## Minimum direct gap, electron affinity and ionisation energy of films that contain oxygen

The table lists the minimum direct gap, electron affinity and ionisation energy of 8 films that contain oxygen, calculated with LDA in Quantum ESPRESSO. All structures used here had previously been relaxed with r2SCAN.

```
crystal        crystal structure    film  minimum direct gap (eV)  electron affinity (eV)  ionisation energy (eV)
V2O5(100)                   Pmmn   8.8 Å                     1.49                   6.065                   7.510
SnO2(001)                  Fd-3m   8.9 Å                     1.12                   5.548                   6.665
TaAlO4(001)                 P2/c   9.8 Å                     2.94                   4.139                   7.078
Al2Ge2O7(001)               C2/c   4.6 Å                     3.30                   3.544                   6.836
NaSbO2(001)                 C2/c  10.9 Å                     1.73                   3.352                   5.036
Y2O3(0001)                 P-3m1   5.8 Å                     4.01                   2.906                   6.692
MgO(10-10)              wurtzite  11.4 Å                     3.04                   2.850                   5.742
LiScO2(001)             P4_12_12   9.9 Å                     3.46                   1.919                   5.351
```

The highest ionisation energy in the table belongs to V2O5(100) (7.510 eV), the lowest to NaSbO2(001) (5.036 eV). The electron affinity generally follows the ionisation energy. A higher ionisation energy usually comes with a larger electron affinity, though not in every case. Al2Ge2O7(001) and SnO2(001) go against this tendency. The ionisation energy of Al2Ge2O7(001) is higher (6.836 eV against 6.665 eV), while its electron affinity is smaller: 3.544 eV against 5.548 eV. A similar ionisation energy does not guarantee a similar electron affinity. SnO2(001) (6.665 eV) and Y2O3(0001) (6.692 eV) are close in ionisation energy, yet their electron affinity is 5.548 eV and 2.906 eV.